What you see in the table are the mean nearest-neighbour distance and Young's modulus of 13 crystals that contain tellurium, calculated with PBE+D3 using SIESTA. Calculations like these do not tell us whether all of these crystals can be made, and some exist only on paper.

```
crystal,mean nearest-neighbour distance (Å),Young's modulus (GPa)
Zn4TeSe3 (P-43m),2.48,62.46
ZnCu2GeTe4 (I-42m),2.58,58.85
InAgTeS (I2_12_12_1),2.60,32.53
Mg4TeSe3 (P-43m),2.62,39.11
Cd4TeSe3 (P-43m),2.67,26.52
ZnHg2Te3 (Imm2),2.73,38.48
Li2Ag2TeSe (P4mm),2.74,34.26
CdTe (wurtzite),2.83,25.87
Cd2HgTe3 (P3m1),2.85,29.04
Sb2TeSeS (R3m),2.90,60.78
Na2Ag2TeSe (P4mm),2.91,43.85
BiSbTe2Se (R3m),3.03,62.49
K2Ag2TeSe (P4mm),3.05,28.50
```

The Young's modulus spans from 25.87 GPa for CdTe up to 62.49 GPa for BiSbTe2Se. Knowing the mean nearest-neighbour distance of a crystal here doesn't let you guess its Young's modulus. There is no clear pattern between them. The 3 crystals that contain cadmium have a mean Young's modulus of 27.14 GPa. For the rest, the mean is 46.13 GPa. The Young's modulus in Li2Ag2TeSe 34.26 GPa, Na2Ag2TeSe 43.85 GPa, K2Ag2TeSe 28.50 GPa, where one element steps down its group, neither increases nor decreases throughout.